Each of the 10 films that contain magnesium below is given with its surface energy, ionisation energy and mean nearest-neighbour distance. These were calculated with r2SCAN in VASP.

| crystal | crystal structure | film | surface energy (J/m²) | ionisation energy (eV) | mean nearest-neighbour distance (Å) |
|---|---|---|---|---|---|
| Mg2Cd3Te5(11-20) | R3m | 4.6 Å | 0.27 | 5.86 | 2.7423 |
| MgCdTe2(11-20) | P3m1 | 9.2 Å | 0.29 | 5.93 | 2.7599 |
| MgCdSe2(11-20) | R3m | 4.3 Å | 0.38 | 6.38 | 2.5182 |
| MgCd2S3(010) | Imm2 | 18.4 Å | 0.49 | 6.53 | 2.4664 |
| Mg3Se2S(11-20) | P3m1 | 8.3 Å | 0.56 | 6.50 | 2.4499 |
| Mg5ZnO6(100) | C2/m | 19.0 Å | 1.08 | 5.16 | 2.0939 |
| MgSiO3(11-20) | R3c | 4.8 Å | 1.32 | 6.55 | 1.7703 |
| MgTi2O5(001) | Cmcm | 10.0 Å | 1.41 | 6.35 | 1.8448 |
| MgZnO2(10-10) | R-3m | 5.2 Å | 1.95 | 4.01 | 1.9152 |
| MgHf2O5(001) | Cmcm | 5.2 Å | 1.99 | 5.69 | 1.9226 |

In general, the larger the mean nearest-neighbour distance, the lower the surface energy. This does not hold for MgHf2O5(001) and MgSiO3(11-20). MgHf2O5(001) has the larger mean nearest-neighbour distance of the two, 1.9226 Å against 1.7703 Å. Its surface energy of 1.99 J/m² is higher than the 1.32 J/m² of MgSiO3(11-20). The table can be split by whether the crystals contain oxygen. The 5 that do have a mean surface energy of 1.55 J/m². The others have a mean of 0.40 J/m².